For 12 films with (001) faces that contain carbon, the density of states near the Fermi level and work function have been calculated with PBEsol, using SIESTA. The results are collected in the table below.

```
crystal	crystal structure	film	DOS within 0.2 eV of the Fermi level (states/eV per atom)	work function (eV)
Ti2NbC3(001)	–	13 Å, Nb at the surface	0.2	3.5
ZrTi2C3(001)	–	13 Å, Zr at the surface	0.2	3.5
HfC(001)	–	14 Å, Hf at the surface	0.1	4.0
Hf3C2N(001)	I4/mmm	6.9 Å	0.2	3.3
HfTi2C3(001)	–	13 Å, Hf at the surface	0.2	4.0
Hf2NbC3(001)	–	14 Å, Nb at the surface	0.2	3.7
LaC2(001)	–	13 Å, C at the surface	0.3	4.0
TiC(001)	–	13 Å, Ti at the surface	0.1	4.5
W2C(001)	Pbcn	10.4 Å	0.6	3.5
Ti2C(001)	Fd-3m	8.5 Å	0.6	3.4
Hf2TiC3(001)	–	14 Å, Ti at the surface	0.1	4.7
Ti2Ru2SiC(001)	–	7 Å, C at the surface	0.7	2.7
```

A higher density of states near the Fermi level is, for the most part, accompanied by a smaller work function. One departure from the trend concerns LaC2(001) and Ti2NbC3(001). With a density of states near the Fermi level of 0.3 states/eV per atom, LaC2(001) lies above Ti2NbC3(001) at 0.2 states/eV per atom, but its work function, 4.0 eV, is larger than that of Ti2NbC3(001), 3.5 eV. The largest work function in the table belongs to Hf2TiC3(001) (4.7 eV), the smallest to Ti2Ru2SiC(001) (2.7 eV).